Table of maximum atomic spin moment and degree of spin polarisation near the Fermi level for crystals of space group R3 that contain oxygen

For 13 crystals of space group R3 that contain oxygen, the maximum atomic spin moment and degree of spin polarisation near the Fermi level were calculated with PBE using SIESTA, and the results are collected in the table below. Before these calculations, all structures had been relaxed with PBEsol. These results say nothing about whether every crystal listed can actually be made. Some are known only as calculated structures.

| crystal | max. spin moment of an atom (μB) | degree of spin polarisation (%) |
|---|---|---|
| MnCoSn2O6 | 4.275 | 97.0 |
| FeRuBi2O6 | 3.756 | 23.9 |
| Fe2RuBiO6 | 3.678 | 90.9 |
| VFeSb2O6 | 3.651 | 25.5 |
| GaFe2BiO6 | 3.645 | 100.0 |
| ScFe2BiO6 | 3.586 | 100.0 |
| MnFeSb2O6 | 3.533 | 85.3 |
| CrSnBi2O6 | 2.860 | 20.4 |
| Ti3InO6 | 0.899 | 67.7 |
| ScTiAl2O6 | 0.846 | 100.0 |
| ScTiGa2O6 | 0.816 | 97.5 |
| Al2RuBiO6 | 0.727 | 93.9 |
| Cu2SiGeO6 | 0.605 | 18.4 |

Sorting by maximum atomic spin moment does not bring the degree of spin polarisation near the Fermi level into any recognisable order. Although the maximum atomic spin moment of VFeSb2O6 (3.651 μB) is close to that of GaFe2BiO6 (3.645 μB), their degree of spin polarisation near the Fermi level differs markedly: 25.5 % against 100.0 %.